# The volume per atom and density of crystals of space group Fmm2

The following table summarises calculated volume per atom and density for 13 crystals of space group Fmm2, obtained with r2SCAN+rVV10 in the unnamed plane-wave code. Of the quantities in the table, the mean atomic mass is the one that follows from the formula rather than from a calculation.

| crystal | mean atomic mass (u) | volume per atom (Å³) | density (g/cm³) |
|---|---|---|---|
| BN | 12.41 | 8.917 | 2.31 |
| AlB2N3 | 15.10 | 10.035 | 2.50 |
| GaB2N3 | 22.23 | 10.229 | 3.61 |
| InB2N3 | 29.74 | 10.816 | 4.57 |
| AlP2N3 | 21.83 | 10.884 | 3.33 |
| AlGa2N3 | 34.74 | 12.400 | 4.65 |
| Zr2TiSnN4Cl4 | 45.57 | 18.881 | 4.01 |
| BAs | 42.87 | 18.951 | 3.76 |
| InB2P3 | 38.23 | 19.208 | 3.30 |
| InB2As3 | 60.20 | 21.436 | 4.66 |
| CdCu2SnTe2S2 | 84.69 | 25.068 | 5.61 |
| InB2Sb3 | 83.62 | 25.784 | 5.39 |
| Cs4Ag3AuO4 | 93.02 | 26.163 | 5.90 |

At 26.163 Å³, the volume per atom of Cs4Ag3AuO4 is largest among these crystals, and at 8.917 Å³, that of BN is smallest. Sorting the crystals by volume per atom reveals a general tendency for the mean atomic mass to be higher where the volume per atom is larger. The trend does not hold for every pair. For InB2P3 the volume per atom is 19.208 Å³, larger than the 18.881 Å³ of Zr2TiSnN4Cl4, but the mean atomic mass of InB2P3 is 38.23 u, which is lower than the 45.57 u found for Zr2TiSnN4Cl4. Separating the table into the 7 crystals that contain nitrogen and the rest gives mean values of the volume per atom of 11.737 Å³ and 22.768 Å³ respectively. The volume per atom increases monotonically along InB2N3 10.816 Å³, InB2P3 19.208 Å³, InB2As3 21.436 Å³, InB2Sb3 25.784 Å³, in which one element is replaced by the next heavier member of its group.